Table of computed minimum direct gaps for crystals that contain silicon

Below we give the minimum direct gaps for 9 crystals that contain silicon, as calculated with BLYP in SIESTA. The crystal structures come from a prior relaxation with PBE. We obtain the mean atomic mass from the chemical formula, not from the calculations.

| crystal | mean atomic mass (u) | minimum direct gap (eV) |
|---|---|---|
| Si2Ge (P3m1) | 42.9 | 0.55 |
| Si5Ge (I-4m2) | 35.5 | 0.81 |
| HfSi2GeO8 (I-4m2) | 36.3 | 1.03 |
| Si3Ge (R3m) | 39.2 | 1.11 |
| SiSnC2 (P3m1) | 42.7 | 1.94 |
| Zr3Si3N8 (R3) | 33.6 | 2.45 |
| SiC (P6_3mc) | 20.0 | 3.42 |
| Si3N4 (P31c) | 20.0 | 4.87 |
| SiO2 (C222_1) | 20.0 | 5.86 |

The mean atomic mass and the minimum direct gap run in opposite directions: where the mean atomic mass is higher, the minimum direct gap is usually smaller. The trend does not hold for SiSnC2 and Si5Ge. Although the mean atomic mass of SiSnC2 is higher (42.7 u against 35.5 u), its minimum direct gap is larger (1.94 eV against 0.81 eV). We split the table into the 4 crystals that contain germanium and the others. Their mean minimum direct gap is 0.88 eV and 3.71 eV, respectively. The minimum direct gap ranges from 0.55 eV for Si2Ge to 5.86 eV for SiO2.